Table of density and volume per atom for crystals with the zinc-blende structure

The values in the table are computed ones: the density and volume per atom of 9 crystals with the zinc-blende structure, from PBE runs in the unnamed code. We list the mean atomic mass as well, but it is fixed by the formula and not computed in these runs.

```
crystal  density (g/cm³)  volume per atom (Å³)  mean atomic mass (u)
AlNi                3.70                  19.2                    43
SnTe                4.35                  47.0                   123
NaF                 2.04                  17.1                    21
InAs                5.32                  29.6                    95
PbSe                5.78                  41.1                   143
KNb                 3.52                  31.1                    66
HfB                 8.72                  18.0                    95
PdTe                7.02                  27.7                   117
AlSb                4.09                  30.2                    74
```

A higher mean atomic mass is usually found in the crystals with a higher density, although not in every case. An example that breaks the trend is HfB, which has a higher density than SnTe (8.72 g/cm³ and 4.35 g/cm³) but a mean atomic mass that is lower (95 u and 123 u). It can seem odd that SnTe is less dense than HfB while having heavier atoms. The explanation is the volume per atom, 47.0 Å³ for SnTe against 18.0 Å³ for HfB. Sorted from the highest density to the lowest density, the list starts with HfB at 8.72 g/cm³ and ends with NaF at 2.04 g/cm³. Keep in mind that volumes from PBE tend to be slightly larger than measured ones, which makes the densities slightly too low.